All 7 films that contain oxygen in the table were run through VASP with PBEsol+U to obtain their ionisation energy, minimum direct gap and electron affinity. Before these calculations, all crystal structures had been relaxed with PBE.

| crystal | crystal structure | film | ionisation energy (eV) | minimum direct gap (eV) | electron affinity (eV) |
|---|---|---|---|---|---|
| MgZnO2(110) | P4/mmm | 6.4 Å | 5.168 | 2.49 | 3.35 |
| TiSiO4(100) | Cmmm | 6.3 Å | 7.911 | 3.65 | 4.26 |
| VAlO4(100) | I-4m2 | 3.7 Å | 7.802 | 3.11 | 4.82 |
| TiSnO4(100) | I-4m2 | 7.8 Å | 7.105 | 2.93 | 4.56 |
| TiWO4(001) | P2_1/c | 9.9 Å | 4.961 | 0.60 | 4.67 |
| TiO2(001) | I4_1/amd | 12.1 Å | 6.162 | 2.05 | 4.46 |
| ZnSn2O5(001) | Cmcm | 10.4 Å | 6.682 | 0.80 | 5.96 |

On the whole, ionisation energy and minimum direct gap rise together. Where the ionisation energy is higher, the minimum direct gap is mostly larger too. Compared with MgZnO2(110), ZnSn2O5(001) has a higher ionisation energy, 6.682 eV against 5.168 eV, and nevertheless a smaller minimum direct gap, 0.80 eV against 2.49 eV. At the top of the range sits TiSiO4(100), with a minimum direct gap of 3.65 eV. TiWO4(001) is at the bottom with 0.60 eV.